### Mean nearest-neighbour distance and band gap across crystals of four elements

The table covers 7 crystals of four elements. Each row gives the mean nearest-neighbour distance and band gap as calculated with vdW-DF3-opt2 in Quantum ESPRESSO 7.5.

| crystal | structure | mean nearest-neighbour distance (Å) | band gap (eV) |
|---|---|---|---|
| KAs4BrO6 | P6/mmm | 2.0910 | 2.883 |
| Ba6AlGaO10 | I-42m | 2.2118 | 0.000 |
| Ti2NiPtGe2 | P-4m2 | 2.4732 | 0.326 |
| Sc2AlB3N6 | P31m | 1.6758 | 2.397 |
| BaCaLi2Bi2 | P-3m1 | 3.0467 | 0.183 |
| KAs4ClO6 | P6/mmm | 2.0862 | 3.154 |
| Ba3Zr2TiO9 | P-3m1 | 2.2106 | 2.540 |

The band gap and the mean nearest-neighbour distance tend to move in opposite directions in this table. The trend breaks for KAs4BrO6 and Sc2AlB3N6. Although KAs4BrO6 has the larger band gap of the two (2.883 eV and 2.397 eV), its mean nearest-neighbour distance is larger, at 2.0910 Å against 1.6758 Å. The extremes of the mean nearest-neighbour distance are BaCaLi2Bi2 at 3.0467 Å and Sc2AlB3N6 at 1.6758 Å.

Not all of these crystals are necessarily possible to make, and calculations like these cannot decide that. Some exist only on paper.